Density, refractive index at 589 nm, mean nearest-neighbour distance and net spin moment per atom of crystals that contain cobalt

Listed: 7 crystals that contain cobalt, with their density, refractive index at 589 nm, mean nearest-neighbour distance and net spin moment per atom from r2SCAN calculations in VASP 6.6.1.

| crystal | structure | density (g/cm³) | refractive index at 589 nm | mean nearest-neighbour distance (Å) | net moment per atom (μB) |
|---|---|---|---|---|---|
| Fe2CoSi | F-43m | 7.651 | 3.825 | 2.4104 | 1.30 |
| Fe4Co2SiGe | Pmn2_1 | 8.225 | 3.231 | 2.4124 | 1.39 |
| Fe4Co2SiGe | P-4m2 | 8.232 | 3.263 | 2.4283 | 1.38 |
| TiCoGe | P-62m | 7.337 | 3.424 | 2.4542 | 0.18 |
| Fe2CoGe | F-43m | 8.756 | 3.229 | 2.4652 | 1.48 |
| CoNi6Sn | P4/mmm | 9.437 | 2.219 | 2.4891 | 0.57 |
| Mn4Al5Co | P4/mmm | 5.292 | 2.634 | 2.5725 | 1.05 |

Range of the refractive index at 589 nm: from 2.219 for CoNi6Sn to 3.825 for Fe2CoSi. Crystals with a larger mean nearest-neighbour distance mostly have a lower refractive index at 589 nm. An exception: the mean nearest-neighbour distance of TiCoGe is larger than that of Fe4Co2SiGe (Pmn2_1) (2.4542 Å against 2.4124 Å), but its refractive index at 589 nm is higher (3.424 against 3.231). Average refractive index at 589 nm of the 4 crystals that contain iron: 3.387. Of the others: 2.759.